Electronic permittivity and mean nearest-neighbour distance for crystals that contain calcium

Each row holds one of 13 crystals that contain calcium. The columns give the electronic permittivity and mean nearest-neighbour distance, calculated with PBEsol in VASP 6.6.1.

\begin{tabular}{lrrr}
\hline
crystal & structure & electronic relative permittivity & mean nearest-neighbour distance (Å) \\
\hline
CaTa2O6 & P-31m & 4.33 & 2.034 \\
Ca2TaAlO6 & Fm-3m & 4.43 & 2.049 \\
Ca2TiSnO6 & R3 & 4.42 & 2.039 \\
CaTiO3 & Amm2 & 5.75 & 1.967 \\
Ca2AsBr & P3m1 & 5.31 & 2.879 \\
CaTiO3 & I4/mcm & 6.36 & 2.037 \\
Ca2ZrTiO6 & Amm2 & 4.74 & 2.002 \\
CaMg3Se4 & Pm-3m & 6.67 & 2.788 \\
Ca2SeO & P4/mmm & 5.21 & 2.724 \\
K2Ca2BrCl5 & Cmmm & 2.67 & 2.804 \\
CsCaI2Br & Pmmm & 3.53 & 3.172 \\
Ca3ZrTi2O9 & P-3m1 & 5.51 & 2.052 \\
Ca4Cl5F3 & P-43m & 2.92 & 2.691 \\
\hline
\end{tabular}

In this table, the electronic permittivity does not follow the mean nearest-neighbour distance in any clear way. The mean nearest-neighbour distance is almost equal for CaTiO3 (I4/mcm) (2.037 Å) and Ca2ZrTiO6 (2.002 Å). The electronic permittivity is 6.36 for CaTiO3 (I4/mcm) and 4.74 for Ca2ZrTiO6. The largest value of the electronic permittivity is 6.67, for CaMg3Se4. The smallest is 2.67, for K2Ca2BrCl5. The 3 crystals that contain bromine have a mean electronic permittivity of 3.84. The other crystals have a mean of 5.03.